Crystals that contain antimony and their calculated density of states near the Fermi level and volume per atom

Quantum ESPRESSO 7.5 calculations at the rev-vdW-DF2 level were carried out for 10 crystals that contain antimony, and the resulting density of states near the Fermi level and volume per atom are tabulated below. Whether each of these crystals can actually be made is not shown by such calculations, and some are known only on paper.

\begin{tabular}{lrr}
\hline
crystal & DOS within 0.2 eV of the Fermi level (states/eV per atom) & volume per atom (Å³) \\
\hline
WSbCl (P-6m2) & 0.77 & 20.97 \\
WSbBr (P-6m2) & 0.78 & 22.25 \\
GeBiSbS4 (R3m) & 0.42 & 23.71 \\
WSbI (P-6m2) & 0.94 & 24.19 \\
NbSbI (P-6m2) & 0.63 & 25.66 \\
SnPbSbF (Amm2) & 0.42 & 26.62 \\
Cd2Si2Sb3I3 (Cm) & 0.34 & 29.71 \\
Ge2Sb2Te5 (P-3m1) & 0.11 & 30.14 \\
In2SbCl (P-6m2) & 0.32 & 38.98 \\
Tl2SbBr (P-6m2) & 0.27 & 42.67 \\
\hline
\end{tabular}

Among the crystals listed, WSbI has the highest density of states near the Fermi level, at 0.94 states/eV per atom, and Ge2Sb2Te5 the lowest, at 0.11 states/eV per atom. Where the volume per atom is larger, the density of states near the Fermi level is, as a rule, lower. An exception is formed by WSbI and WSbCl: the volume per atom of WSbI (24.19 Å³) is larger than that of WSbCl (20.97 Å³), yet its density of states near the Fermi level (0.94 states/eV per atom) is higher than that of WSbCl (0.77 states/eV per atom).